# Results for crystals that contain iron: maximum atomic spin moment, mean nearest-neighbour distance and Fermi velocity

The maximum atomic spin moment, mean nearest-neighbour distance and Fermi velocity given here for 9 crystals that contain iron were obtained by calculation, with PBE as the method and GPAW 26.7.0 as the code. The mean atomic mass is taken from the chemical formula and does not depend on the calculations.

| crystal | structure | max. spin moment of an atom (μB) | mean nearest-neighbour distance (Å) | mean atomic mass (u) | mean Fermi velocity (×10⁵ m/s) |
|---|---|---|---|---|---|
| FeGe | NiAs type | 1.72 | 2.451 | 64.24 | 3.299 |
| MnFe2Ni | P2/m | 1.88 | 2.473 | 56.33 | 2.253 |
| MnFe3 | P2/m | 2.23 | 2.433 | 55.62 | 2.629 |
| AlFe3 | Cu3Au type | 2.34 | 2.588 | 48.63 | 2.841 |
| Fe3Pd | P-6m2 | 2.73 | 2.614 | 68.49 | 2.329 |
| InFeCo2 | P4/mmm | 2.80 | 2.539 | 72.13 | 4.741 |
| FeNi3 | Fm-3m | 2.83 | 2.444 | 57.98 | 2.458 |
| FeCoPt2 | Pmmm | 2.99 | 2.680 | 126.23 | 3.088 |
| MnFeTe2 | P-3m1 | 3.53 | 2.666 | 91.50 | 3.629 |

Among all entries, FeCoPt2 shows the largest mean nearest-neighbour distance and MnFe3 the smallest mean nearest-neighbour distance, with values of 2.680 Å and 2.433 Å respectively. Comparing the columns shows that a larger mean nearest-neighbour distance mostly accompanies a higher mean atomic mass, even if the pattern has exceptions. Not every pair fits the tendency. The mean atomic mass of FeGe (64.24 u) is higher than that of AlFe3 (48.63 u), but the mean nearest-neighbour distance of FeGe, 2.451 Å, is smaller than the 2.588 Å found for AlFe3.